The table reports density, mean nearest-neighbour distance and orbital moment of the most magnetic element for 6 crystals that contain palladium. These values were not measured but calculated, with r2SCAN in the unnamed plane-wave code. The mean atomic mass is not a result of the calculations but follows directly from the chemical formula.

```
crystal    structure  density (g/cm³)  mean atomic mass (u)  mean nearest-neighbour distance (Å)  orbital moment of the most magnetic element (μB)
CrPdPt2       P4/mmm           15.460                   137                                 2.75                                            0.0647
Cr2Pd5Pt      I4/mmm           11.717                   104                                 2.75                                            0.0645
MnInPd2      Heusler            9.807                    96                                 2.76                                            0.0067
CrPd3     Cu3Au type           10.464                    93                                 2.75                                            0.0353
FeNiPd2       P4/mmm           10.239                    82                                 2.64                                            0.0545
Mn4Co3Pd      P4/mmm            8.421                    63                                 2.50                                            0.0069
```

The orbital moment of the most magnetic element is highest for CrPdPt2 (0.0647 μB) and lowest for MnInPd2 (0.0067 μB). Crystals with a higher density tend to have a higher orbital moment of the most magnetic element as well. An exception to this tendency is provided by MnInPd2 and Mn4Co3Pd: MnInPd2 has the higher density of the two (9.807 g/cm³ against 8.421 g/cm³), yet its orbital moment of the most magnetic element (0.0067 μB) is lower than that of Mn4Co3Pd (0.0069 μB). When the table is divided into the 3 crystals that contain chromium and the others, mean orbital moments of the most magnetic element of 0.0548 μB and 0.0227 μB are found, respectively.